# On the Young's modulus and volume per atom of crystals that contain zirconium

Calculated values of the Young's modulus and volume per atom are given below for 16 crystals that contain zirconium. They were obtained with PBE, using the unnamed code.

| crystal | structure | Young's modulus (GPa) | volume per atom (Å³) |
|---|---|---|---|
| Zr4C3N | Pm-3m | 417.43 | 12.817 |
| Zr4CN3 | Pm-3m | 387.00 | 12.352 |
| Zr2HfTiSi4O16 | C2 | 243.20 | 9.812 |
| Zr3Hf3N8 | Imm2 | 235.90 | 13.568 |
| La4ZrHf3O14 | R-3m | 219.57 | 14.467 |
| ZrRu | CsCl type | 208.98 | 17.478 |
| Ba2ZrPbO6 | P4/mmm | 189.23 | 15.668 |
| ZrTi2Pb3O9 | P-3m1 | 183.68 | 13.352 |
| ZrTiZn2O6 | C2/m | 171.99 | 12.812 |
| ZrIn3N4 | Pm-3m | 171.36 | 13.175 |
| Zr2TeSO2 | P2_1 | 108.32 | 17.354 |
| LiZrNbCu | Pmm2 | 93.11 | 16.613 |
| ZrTiPb2O6 | P4mm | 87.00 | 14.327 |
| Zr4SeS7 | R3m | 64.04 | 24.355 |
| SrZrAg2S4 | Cmm2 | 51.66 | 22.633 |
| ZrV2 | cubic Laves | 25.64 | 16.559 |

Of all entries, the Young's modulus of Zr4C3N is the highest, with 417.43 GPa. The Young's modulus of ZrV2 is the lowest, with 25.64 GPa. Crystals with a larger volume per atom tend to have a lower Young's modulus.

Comparison of ZrRu with ZrTiPb2O6 shows a departure from this pattern. The volume per atom of ZrRu is larger (17.478 Å³ compared with 14.327 Å³), whereas its Young's modulus is higher (208.98 GPa compared with 87.00 GPa). Another deviation is observed for Zr3Hf3N8 and ZrTiZn2O6. Of the two, the larger volume per atom belongs to Zr3Hf3N8, at 13.568 Å³ against 12.812 Å³, whereas the Young's modulus of Zr3Hf3N8 is higher, at 235.90 GPa against 171.99 GPa. The mean Young's modulus is 302.92 GPa among the 4 crystals that contain nitrogen and 137.20 GPa among the remaining ones. The crystals Zr4C3N and ZrTiZn2O6 have nearly the same volume per atom (12.817 Å³ and 12.812 Å³), yet their Young's moduli differ clearly (417.43 GPa and 171.99 GPa).